# Maximum gap near the Fermi level, defect formation energy and maximum shift of a host atom of point defects in crystals that contain cadmium

For 14 point defects in crystals that contain cadmium, the table gives the maximum gap near the Fermi level, defect formation energy and maximum shift of a host atom that r2SCAN calculations in VASP 6.6.1 yield.

```json
[
  {"crystal": "Cd2TeSe", "crystal structure": "P-4m2", "defect": "Cd interstitial, cell of 33 atoms", "max. gap near the Fermi level (eV)": 0.7, "defect formation energy (eV)": 2.3, "max. shift of a host atom (Å)": 0.126},
  {"crystal": "Zn2Cd2SeS3", "crystal structure": "P3m1", "defect": "Cd-on-Zn antisite (next to 4 S), cell of 32 atoms", "max. gap near the Fermi level (eV)": 1.7, "defect formation energy (eV)": 0.2, "max. shift of a host atom (Å)": 0.162},
  {"crystal": "CdHgS2", "crystal structure": "P-4m2", "defect": "Hg vacancy, cell of 31 atoms", "max. gap near the Fermi level (eV)": 0.9, "defect formation energy (eV)": 3.0, "max. shift of a host atom (Å)": 0.176},
  {"crystal": "Cd3TeSeS", "crystal structure": "P3m1", "defect": "Ar interstitial, cell of 25 atoms", "max. gap near the Fermi level (eV)": 0.4, "defect formation energy (eV)": 2.3, "max. shift of a host atom (Å)": 0.192},
  {"crystal": "Cd3Se2S", "crystal structure": "I-4m2", "defect": "Cd interstitial, cell of 31 atoms", "max. gap near the Fermi level (eV)": 0.8, "defect formation energy (eV)": 2.4, "max. shift of a host atom (Å)": 0.257},
  {"crystal": "BaSrCd4As4", "crystal structure": "P-3m1", "defect": "Ba-on-Cd antisite (site 1 of 2), cell of 30 atoms", "max. gap near the Fermi level (eV)": 0.8, "defect formation energy (eV)": -0.3, "max. shift of a host atom (Å)": 0.262},
  {"crystal": "Ga2CdO4", "crystal structure": "spinel", "defect": "H interstitial, cell of 29 atoms", "max. gap near the Fermi level (eV)": 2.1, "defect formation energy (eV)": 1.9, "max. shift of a host atom (Å)": 0.427},
  {"crystal": "ZnCd3Se2S2", "crystal structure": "P3m1", "defect": "Se vacancy (next to 4 Cd), cell of 31 atoms", "max. gap near the Fermi level (eV)": 1.5, "defect formation energy (eV)": 2.8, "max. shift of a host atom (Å)": 0.583},
  {"crystal": "ZnCdTe2", "crystal structure": "P-4m2", "defect": "O interstitial, cell of 33 atoms", "max. gap near the Fermi level (eV)": 1.4, "defect formation energy (eV)": -0.4, "max. shift of a host atom (Å)": 0.592},
  {"crystal": "Cd2SeS", "crystal structure": "P3m1", "defect": "S vacancy (site 3 of 3), cell of 35 atoms", "max. gap near the Fermi level (eV)": 1.3, "defect formation energy (eV)": 3.1, "max. shift of a host atom (Å)": 0.829},
  {"crystal": "Mg2Cd2TeSe3", "crystal structure": "Pmm2", "defect": "Cd-on-Te antisite, cell of 32 atoms", "max. gap near the Fermi level (eV)": 1.1, "defect formation energy (eV)": 3.2, "max. shift of a host atom (Å)": 0.843},
  {"crystal": "Mg2Cd3Te5", "crystal structure": "R3m", "defect": "Te vacancy (site 2 of 5), cell of 29 atoms", "max. gap near the Fermi level (eV)": 1.4, "defect formation energy (eV)": 3.6, "max. shift of a host atom (Å)": 1.113},
  {"crystal": "ZnCdO2", "crystal structure": "R3m", "defect": "Zn interstitial, cell of 29 atoms", "max. gap near the Fermi level (eV)": 0.2, "defect formation energy (eV)": 1.1, "max. shift of a host atom (Å)": 1.916},
  {"crystal": "MgZnCd4Se6", "crystal structure": "Cm", "defect": "Mg interstitial, cell of 37 atoms", "max. gap near the Fermi level (eV)": 0.9, "defect formation energy (eV)": 0.5, "max. shift of a host atom (Å)": 3.186}
]
```

Knowing the maximum gap near the Fermi level of a crystal in this table tells us little about its maximum shift of a host atom. The smallest maximum gap near the Fermi level belongs to the Zn interstitial in ZnCdO2 (0.2 eV), the largest maximum gap near the Fermi level to the H interstitial in Ga2CdO4 (2.1 eV).